For 11 crystals of three elements, the elastic constant C33 and entropy at 298 K were calculated with PBEsol in VASP 6.6.1. The values are collected in the following table.

```
crystal,C33 (GPa),entropy at 298 K (J/(K·mol of atoms))
Mg3ScB8 (P6/mmm),314.86,11.1
WSiC2 (P6_3mc),481.18,18.9
LaAsO4 (I4_1/a),188.41,20.3
LiLuO2 (I4_1/amd),87.28,22.7
NiIrSi4 (P4/mmm),243.98,23.4
NiRu2Mo (P-6m2),494.97,32.8
LaAlGe (I4_1md),170.93,33.8
KBiS2 (R-3m),64.72,38.0
RbCu4S3 (P4/mmm),67.91,38.8
ZnCdSe2 (P3m1),105.81,40.3
LaAgPb2 (P4/nmm),79.59,52.8
```

For most pairs of crystals, the one with the higher entropy at 298 K has the lower elastic constant C33. The trend does not hold for NiRu2Mo and LaAsO4. Although the entropy at 298 K of NiRu2Mo is higher, at 32.8 J/(K·mol of atoms) compared with 20.3 J/(K·mol of atoms), its elastic constant C33 is higher: 494.97 GPa against 188.41 GPa.

Likewise, LaAlGe has a higher entropy at 298 K than LiLuO2 (33.8 J/(K·mol of atoms) versus 22.7 J/(K·mol of atoms)), while its elastic constant C33 is higher, at 170.93 GPa against 87.28 GPa. With 494.97 GPa, the elastic constant C33 of NiRu2Mo is the highest in the table. That of KBiS2, 64.72 GPa, is the lowest.